**Table of formation energy and volume per atom for crystals that contain oxygen**

We ran MACE-MPA-0 calculations in MACE 0.3.16 for 13 crystals that contain oxygen, and the table gives their formation energy and volume per atom.

```
crystal            formation energy (eV/atom)  volume per atom (Å³)
ZnAu2SnO4 (P-3m1)                     -0.8724                14.562
ZnCdSnO4 (Pmma)                       -1.5601                13.381
Sr2RuBiO6 (Fm-3m)                     -1.8889                15.179
SrRuO3 (P4/mbm)                       -1.9131                12.552
LiSiNO (Pca2_1)                       -1.9570                10.124
MgZnSn2O6 (R3)                        -1.9581                11.794
TiSnPb2O6 (Imm2)                      -1.9912                13.633
HfZnCdSnO6 (R3)                       -2.1657                12.382
BaSrLaRuO6 (R3)                       -2.5109                15.673
Sr2MgReO6 (Fm-3m)                     -2.6085                12.766
HfNbO4 (Cmmm)                         -3.0983                12.567
ErNbO4 (Cmmm)                         -3.1814                13.467
ZrTi3O8 (C2/m)                        -3.2337                11.303
```

No crystal here exceeds the formation energy of ZnAu2SnO4, which is -0.8724 eV/atom, and none falls below that of ZrTi3O8, which is -3.2337 eV/atom. We see no clear relation between the formation energy and the volume per atom here. Of the crystals in the table, 4 contain zinc. Their mean formation energy is -1.6391 eV/atom, and that of the others is -2.4870 eV/atom. The formation energy hardly differs between LiSiNO and TiSnPb2O6, at -1.9570 eV/atom and -1.9912 eV/atom, while the volume per atom is 10.124 Å³ for LiSiNO and 13.633 Å³ for TiSnPb2O6.